Using VASP 6.6.1, the formation energy and lattice parameter c of 8 crystals of space group Cmcm that contain nitrogen were calculated with r2SCAN+rVV10. The results are tabulated below.

| crystal | formation energy (eV/atom) | c (Å) |
|---|---|---|
| GaP2N3 | 0.20 | 5.3697 |
| GaIn2N3 | -0.17 | 4.8191 |
| B3P2N | -0.37 | 7.0537 |
| InB2N3 | -0.51 | 5.7984 |
| B3PN2 | -0.71 | 6.8523 |
| GaB2N3 | -0.84 | 6.0595 |
| ScB2N3 | -1.08 | 5.2395 |
| AlB2N3 | -1.14 | 5.8670 |

The highest formation energy in the table is found for GaP2N3 (0.20 eV/atom), the lowest for AlB2N3 (-1.14 eV/atom). Across the table, the lattice parameter c shows no clear dependence on the formation energy. The formation energy increases steadily down the group in the series AlB2N3 -1.14 eV/atom, GaB2N3 -0.84 eV/atom, InB2N3 -0.51 eV/atom, in which only one element is varied.